Calculated mean nearest-neighbour distance and surface energy for films with (110) faces

The table below lists the mean nearest-neighbour distance and surface energy of 7 films with (110) faces, calculated with PET-MAD-S 1.6 in UPET 0.3.1.

\begin{tabular}{lrrrr}
\hline
crystal & crystal structure & film & mean nearest-neighbour distance (Å) & surface energy (J/m²) \\
\hline
AlRe2B2(110) & Cmmm & 8.8 Å & 2.0780 & 2.91 \\
TiPtSi(110) & half-Heusler & 4.2 Å & 2.4386 & 2.17 \\
VAl(110) & P4/mmm & 11.3 Å & 2.6086 & 1.92 \\
CuAu(110) & P4/mmm & 4.0 Å & 2.6235 & 1.29 \\
TiAu4(110) & I4/m & 4.5 Å & 2.7116 & 1.15 \\
Ni2AuBi(110) & Heusler & 4.4 Å & 2.5758 & 0.63 \\
Pb2TeSe(110) & P4mm & 6.3 Å & 2.8647 & 0.14 \\
\hline
\end{tabular}

Of the crystals in the table, AlRe2B2(110) has the highest surface energy, 2.91 J/m², and Pb2TeSe(110) the lowest, 0.14 J/m². We can see a general tendency here: where the surface energy is higher, the mean nearest-neighbour distance is mostly smaller. CuAu(110) is one case that doesn't fit. Its surface energy of 1.29 J/m² is higher than the 0.63 J/m² of Ni2AuBi(110). Its mean nearest-neighbour distance of 2.6235 Å is larger than the 2.5758 Å of Ni2AuBi(110).